### Comparing minimum direct gap and density across crystals of space group P4/mmm

The table lists the minimum direct gap and density of 11 crystals of space group P4/mmm. We calculate all values with LAK in VASP.

```
crystal    minimum direct gap (eV)  density (g/cm³)
W2TeO9                        2.16             6.45
Sr2ScNbO6                     1.33             4.92
ScInN2                        1.57             6.31
Sr2TiSnO6                     3.43             5.62
HfPbSO2                       2.25             8.43
YAlN2                         0.92             4.85
Na2ClF                        6.19             2.40
Ba2TaAlO6                     1.90             7.29
CaAg2IN                       1.52             6.05
W3MoO12                       0.67             6.26
Ca2TiSiO6                     3.08             3.99
```

Of all the crystals here, HfPbSO2 shows the highest density, at 8.43 g/cm³, while Na2ClF shows the lowest density, at 2.40 g/cm³. For this set of crystals, knowing the minimum direct gap tells us little about the density.